**Films that contain platinum: density of states near the Fermi level and mean nearest-neighbour distance**

Please find below the density of states near the Fermi level and mean nearest-neighbour distance of 11 films that contain platinum, which I calculated with rev-vdW-DF2 in CP2K 2026.2.

```
crystal              crystal structure                     film  DOS within 0.2 eV of the Fermi level (states/eV per atom)  mean nearest-neighbour distance (Å)
Ti5Ni3Pt2(010)                       –  10 Å, Pt at the surface                                                        1.2                               2.4864
PtGe2(100)                           –  12 Å, Ge at the surface                                                        0.5                               2.4931
Pt2Ge3Pb(100)                        –  12 Å, Pb at the surface                                                        0.5                               2.5629
Pt2SiGe(010)                    Pmc2_1                   18.1 Å                                                        0.4                               2.4308
VPt2(001)                         Immm                    4.2 Å                                                        1.9                               2.7229
Pt2Si(101)                      I4/mmm                    6.6 Å                                                        0.2                               2.4182
AlPt2Ge3(100)                        –  12 Å, Al at the surface                                                        0.5                               2.4839
TaPtWSi2Ge(100)                      –   8 Å, Pt at the surface                                                        0.7                               2.6411
CuPt2Ge3(100)                        –  12 Å, Cu at the surface                                                        0.5                               2.4536
PdPtSi2(100)                    Pmn2_1                    5.3 Å                                                        0.4                               2.4101
Nb3Pt2W3Si6Ge4(100)                  –  12 Å, Pt at the surface                                                        0.5                               2.6532
```

Crystals with a larger mean nearest-neighbour distance tend, on the whole, to have a higher density of states near the Fermi level as well. This does not hold for Nb3Pt2W3Si6Ge4(100) and Ti5Ni3Pt2(010). The mean nearest-neighbour distance of Nb3Pt2W3Si6Ge4(100) is larger, at 2.6532 Å against 2.4864 Å, but its density of states near the Fermi level is lower, at 0.5 states/eV per atom against 1.2 states/eV per atom.